Results for point defects in crystals that contain silicon: density of states near the Fermi level and maximum shift of a host atom

For 12 point defects in crystals that contain silicon, we calculated the density of states near the Fermi level and maximum shift of a host atom with PBE, using the unnamed plane-wave code. The results are collected in the table below.

```
crystal     crystal structure                                                      defect  DOS within 0.4 eV of the Fermi level (states/eV per atom)  max. shift of a host atom (Å)
TiVSi2                   Pmmm                          Ti-on-V antisite, cell of 32 atoms                                                       0.69                          0.052
Ti2SiGe                  P2/m                         Si-on-Ge antisite, cell of 24 atoms                                                       0.66                          0.081
HfTi7Si8                   Pm                  Si vacancy (site 8 of 8), cell of 31 atoms                                                       0.54                          0.164
VSi2                   P6_422                          V-on-Si antisite, cell of 27 atoms                                                       0.49                          0.065
ScNbSi2                Pmc2_1  Si vacancy (next to 3 Nb, 4 Sc and 2 Si), cell of 31 atoms                                                       0.48                          0.155
Ta2SiGe                  Imm2                           Si interstitial, cell of 33 atoms                                                       0.45                          0.992
ZrTiSi2Ge2               F222                         Zr-on-Ge antisite, cell of 36 atoms                                                       0.43                          0.233
TiReSi                  P-62m           Re-on-Si antisite (6-fold site), cell of 27 atoms                                                       0.39                          0.103
MoSiGe                 Pmn2_1                  Ge vacancy (8-fold site), cell of 23 atoms                                                       0.38                          0.188
NiPd2PtSi4                 Pm                  Si vacancy (site 3 of 4), cell of 31 atoms                                                       0.28                          0.110
SiGe2Pb                   R3m                           Ge interstitial, cell of 29 atoms                                                       0.26                          2.615
Si3Ge2C                    Cm                           Ge interstitial, cell of 37 atoms                                                       0.10                          0.987
```

Broadly, where the maximum shift of a host atom is larger, the density of states near the Fermi level is lower. The trend does not hold for the Si interstitial in Ta2SiGe and the Si vacancy in NiPd2PtSi4. Although the maximum shift of a host atom of the Si interstitial in Ta2SiGe is larger (0.992 Å versus 0.110 Å), its density of states near the Fermi level (0.45 states/eV per atom) is higher than that of the Si vacancy in NiPd2PtSi4 (0.28 states/eV per atom). The tendency also fails for the Si vacancy in HfTi7Si8 compared with the Re-on-Si antisite in TiReSi. The maximum shift of a host atom of the Si vacancy in HfTi7Si8 is larger (0.164 Å against 0.103 Å), and yet its density of states near the Fermi level is higher than that of the Re-on-Si antisite in TiReSi (0.54 states/eV per atom against 0.39 states/eV per atom). The Ge interstitial in SiGe2Pb has the largest maximum shift of a host atom in the table, at 2.615 Å, and the Ti-on-V antisite in TiVSi2 has the smallest maximum shift of a host atom, at 0.052 Å. Averaged over the 6 crystals that contain germanium, the maximum shift of a host atom is 0.849 Å. For the remaining crystals it is 0.108 Å. Although their maximum shift of a host atom is nearly identical, 0.992 Å for the Si interstitial in Ta2SiGe and 0.987 Å for the Ge interstitial in Si3Ge2C, the two differ clearly in density of states near the Fermi level, with 0.45 states/eV per atom and 0.10 states/eV per atom.